Crystals of the CdI2 type: calculated lattice parameter c and minimum optical phonon frequency

The values in the table were obtained from r2SCAN calculations in GPAW and cover the lattice parameter c and minimum optical phonon frequency of 8 crystals of the CdI2 type.

```json
[
  {"crystal": "Al2In", "c (Å)": 7.446, "min. optical phonon at Γ (cm⁻¹)": 46.0},
  {"crystal": "PdTe2", "c (Å)": 5.224, "min. optical phonon at Γ (cm⁻¹)": 70.4},
  {"crystal": "Co2Pd", "c (Å)": 6.264, "min. optical phonon at Γ (cm⁻¹)": 88.5},
  {"crystal": "Nb2C", "c (Å)": 4.977, "min. optical phonon at Γ (cm⁻¹)": 154.6},
  {"crystal": "Al2Ni", "c (Å)": 6.073, "min. optical phonon at Γ (cm⁻¹)": 175.8},
  {"crystal": "Al2Co", "c (Å)": 6.126, "min. optical phonon at Γ (cm⁻¹)": 177.9},
  {"crystal": "WMo2", "c (Å)": 2.737, "min. optical phonon at Γ (cm⁻¹)": 181.1},
  {"crystal": "NbMo2", "c (Å)": 2.791, "min. optical phonon at Γ (cm⁻¹)": 202.5}
]
```

- NbMo2 gave the highest minimum optical phonon frequency of all the crystals listed (202.5 cm⁻¹), and Al2In gave the lowest minimum optical phonon frequency (46.0 cm⁻¹).
- Crystals with a larger lattice parameter c mostly had a lower minimum optical phonon frequency.
- Al2Co did not follow this tendency. Its lattice parameter c was larger than that of PdTe2 (6.126 Å against 5.224 Å), yet its minimum optical phonon frequency was higher, at 177.9 cm⁻¹ against 70.4 cm⁻¹.